# Calculated band gaps of crystals that contain silicon

We calculated the band gaps of 11 crystals that contain silicon with AM05. The calculations used ABINIT. The table gives the results. The structures come from an earlier relaxation with PBEsol. Mean atomic masses are taken from the formula alone.

\begin{tabular}{lrrr}
\hline
crystal & structure & mean atomic mass (u) & band gap (eV) \\
\hline
SiO2 & rutile & 20 & 5.373 \\
Mg4SiSnO8 & F-43m & 27 & 3.178 \\
HfSi4C5 & I-4m2 & 35 & 0.498 \\
TiNbV2Si4 & Pmm2 & 44 & 0.000 \\
LaYSi2O7 & C2 & 36 & 4.928 \\
HfSi3GeSnN8 & Pm & 40 & 1.903 \\
ZrHfSiGeO8 & I-4 & 42 & 4.313 \\
Si3CO8 & C2/m & 19 & 3.089 \\
PtSi & CsCl type & 112 & 0.000 \\
ZrTa7Si8 & Amm2 & 99 & 0.000 \\
ZrTi7Si8 & Amm2 & 41 & 0.000 \\
\hline
\end{tabular}

On average, the band gap is 4.176 eV for the 5 crystals that contain oxygen. For the rest, it is 0.400 eV. In most cases, a larger band gap goes with a lower mean atomic mass. ZrHfSiGeO8 and HfSi4C5 go against this trend. The band gap of ZrHfSiGeO8 is larger (4.313 eV against 0.498 eV). Yet its mean atomic mass is higher: 42 u against 35 u. LaYSi2O7 and Si3CO8 also break the trend. LaYSi2O7 has the larger band gap (4.928 eV vs. 3.089 eV), yet its mean atomic mass is higher than that of Si3CO8 (36 u vs. 19 u).